For 10 crystals that contain lead I calculated the band gap, density and mean nearest-neighbour distance with r2SCAN+rVV10+SOC, running the calculations in the unnamed code. The results are in the table that follows. The mean atomic mass is given by the formula and does not depend on the calculations.

| crystal | mean atomic mass (u) | band gap (eV) | density (g/cm³) | mean nearest-neighbour distance (Å) |
|---|---|---|---|---|
| HgPbSe2 (P-4m2) | 141.43 | 0.225 | 6.982 | 2.736 |
| Hg3PbSe4 (P-43m) | 140.61 | 0.418 | 7.507 | 2.699 |
| PbSe (rock salt) | 143.09 | 0.000 | 8.272 | 3.062 |
| CdPbPF (P4/nmm) | 92.40 | 0.796 | 7.736 | 2.613 |
| HgPb3Se4 (P-43m) | 142.26 | 0.000 | 6.486 | 2.778 |
| PbTiO3 (P4mm) | 60.61 | 2.020 | 7.914 | 1.989 |
| MgBePb2As4 (I-4) | 93.43 | 0.000 | 6.035 | 2.418 |
| CdPbAs2 (I-42d) | 117.36 | 0.000 | 6.630 | 2.657 |
| PbBi2Te2S2 (R-3m) | 134.93 | 0.179 | 7.442 | 3.002 |
| PbSb2O6 (P-31m) | 60.75 | 2.422 | 6.956 | 2.057 |

As a tendency, the mean nearest-neighbour distance and the mean atomic mass rise together in this table. The tendency does not hold for PbBi2Te2S2 and HgPbSe2. The mean nearest-neighbour distance of PbBi2Te2S2 is 3.002 Å and that of HgPbSe2 is 2.736 Å, but the mean atomic mass of PbBi2Te2S2, 134.93 u, is lower than the 141.43 u of HgPbSe2. Of all the crystals here, PbSe has the largest mean nearest-neighbour distance (3.062 Å), while PbTiO3 has the smallest (1.989 Å).

Not all of these crystals are known to be makeable, and calculations of this kind cannot settle that. Some exist only on paper.